We ran PBE+D3 calculations in CP2K 2026.2 for 8 crystals that contain tellurium, and the table shows the resulting band gaps. Before these calculations, the crystal structures had been relaxed with PBEsol. The mean atomic mass column needs no calculation of its own, since the formula fixes it. With PBE+D3, calculated band gaps usually come out smaller than those from measurements.

```
crystal            band gap (eV)  mean atomic mass (u)
AgAuTe4 (P2/c)             0.000                135.87
NaAuTe4 (P2/c)             0.270                121.73
Zn2Cd3HgTe6 (P1)           0.596                119.51
MgZn4CdTe6 (C2)            1.296                 96.99
Mg2Zn2CdTe5 (Pm)           1.332                 92.98
Mg2Zn2Te3Se (Pm)           0.836                 80.14
Zn3Cd2Te2S3 (R3m)          0.000                 77.23
Ga2TeS2 (I4/mmm)           0.000                 66.23
```

If you compare band gap with mean atomic mass row by row, no consistent trend shows up. The 3 crystals that contain magnesium have a mean band gap of 1.155 eV. The others average 0.173 eV.